Surface energy and mean nearest-neighbour distance of films with (0001) faces

The following table collects calculated surface energy and mean nearest-neighbour distance for 9 films with (0001) faces. We obtain them with r2SCAN in the unnamed plane-wave code.

```
crystal,crystal structure,film,surface energy (J/m²),mean nearest-neighbour distance (Å)
Co(0001),hcp,6.0 Å,2.310,2.4351
Ti3Ga(0001),P6_3/mmc,20.7 Å,2.118,2.7831
Ti2O3(0001),R-3c,6.9 Å,1.837,1.9187
Sc2O3(0001),R-3c,7.2 Å,1.385,2.0258
In2O3(0001),R-3c,12.3 Å,1.368,2.0857
GaInO3(0001),R-3,9.4 Å,1.317,1.9795
Ag(0001),P6_3/mmc,11.8 Å,0.885,2.8891
Pt2Bi3Sb(0001),R-3,4.0 Å,0.433,2.8479
InCu3O2(0001),R-3m,9.7 Å,0.182,1.9159
```

The mean nearest-neighbour distance ranges from 1.9159 Å for InCu3O2(0001) to 2.8891 Å for Ag(0001). In this table, the surface energy and the mean nearest-neighbour distance show no clear relation.